### Computed surface energy and mean nearest-neighbour distance of selected films with (0001) faces

For 16 films with (0001) faces, the table reports the surface energy and mean nearest-neighbour distance, computed at the PET-OMat-S level in UPET 0.3.1.

```
crystal      crystal structure    film  surface energy (J/m²)  mean nearest-neighbour distance (Å)
K3Sb(0001)            P6_3/mmc  21.4 Å                    0.2                                3.579
In(0001)                   hcp   7.9 Å                    0.2                                3.310
Sc3Cd(0001)           P6_3/mmc  10.4 Å                    1.1                                3.103
Ag(0001)                  R-3m  14.2 Å                    0.7                                2.929
Te(0001)                P3_221  13.9 Å                    0.4                                2.846
LaCl3(0001)             P6_3/m   8.8 Å                    0.3                                2.813
Lu2S3(0001)               R-3c   9.0 Å                    0.2                                2.627
TaSi2(0001)             P6_222   8.7 Å                    2.0                                2.564
Cu(0001)              P6_3/mmc  10.5 Å                    1.4                                2.551
TiGe(0001)            P6_3/mmc  12.7 Å                    1.2                                2.520
CoCu2(0001)              P-3m1  12.7 Å                    1.5                                2.511
WMo3(0001)                R-3m   4.6 Å                    3.1                                2.472
VSi2(0001)              P6_422  10.5 Å                    2.0                                2.470
Co(0001)              P6_3/mmc  14.1 Å                    2.1                                2.450
Ce2O3(0001)              P-3m1   5.9 Å                    0.6                                2.383
Si3N4(0001)             P6_3/m   7.2 Å                    2.7                                1.686
```

Of the crystals listed, K3Sb(0001) has the largest mean nearest-neighbour distance (3.579 Å) and Si3N4(0001) the smallest (1.686 Å). A larger mean nearest-neighbour distance goes, for most of the crystals, with a lower surface energy.

One case that departs from this is TaSi2(0001), whose mean nearest-neighbour distance of 2.564 Å exceeds the 2.383 Å of Ce2O3(0001), while its surface energy of 2.0 J/m² is higher than the 0.6 J/m² of Ce2O3(0001). Sc3Cd(0001) and Lu2S3(0001) also do not follow the tendency. The mean nearest-neighbour distance of Sc3Cd(0001) is 3.103 Å and that of Lu2S3(0001) is 2.627 Å, so Sc3Cd(0001) has the larger mean nearest-neighbour distance. Its surface energy, however, is 1.1 J/m², which is higher than the 0.2 J/m² of Lu2S3(0001). TiGe(0001) and WMo3(0001) differ little in the mean nearest-neighbour distance, at 2.520 Å and 2.472 Å, but their surface energy, 1.2 J/m² and 3.1 J/m², is distinctly different.